### Poisson's ratio, volume per atom, density and transverse speed of sound of crystals of space group P-3m1

This table contains calculated values of Poisson's ratio, volume per atom, density and transverse speed of sound for 10 crystals of space group P-3m1. All calculations were done in UPET using PET-MAD-S 1.6.

```
crystal   Poisson's ratio  volume per atom (Å³)  density (g/cm³)  transverse speed of sound (km/s)
Be2CdN2            0.3061                 8.875              5.9                               3.7
Re2MoO9            0.2838                13.284              6.4                               4.3
Mg2CdAg3           0.3314                18.191              7.4                               1.9
SrHfB2C2           0.1633                10.403              8.3                               4.5
La3CdHg2           0.4074                29.818              8.6                               1.1
AlGaRh2            0.2950                13.345              9.4                               3.0
CuAuSn2            0.3494                20.716             10.0                               1.7
Ag2AuSb            0.4476                19.999             11.1                               0.9
TaMo2              0.2972                16.417             12.6                               2.6
InAuPd2            0.3718                17.262             12.6                               1.6
```

With 0.4476, Ag2AuSb has the highest Poisson's ratio in the table, while SrHfB2C2 has the lowest, 0.1633. For most crystals in the table, a higher transverse speed of sound corresponds to a lower Poisson's ratio. This does not hold for Be2CdN2 and AlGaRh2: Be2CdN2 has the higher transverse speed of sound of the two, 3.7 km/s compared with 3.0 km/s, while its Poisson's ratio of 0.3061 is higher than the 0.2950 of AlGaRh2. Separating the 3 crystals that contain gold from the others gives mean Poisson's ratios of 0.3896 and 0.2977, respectively.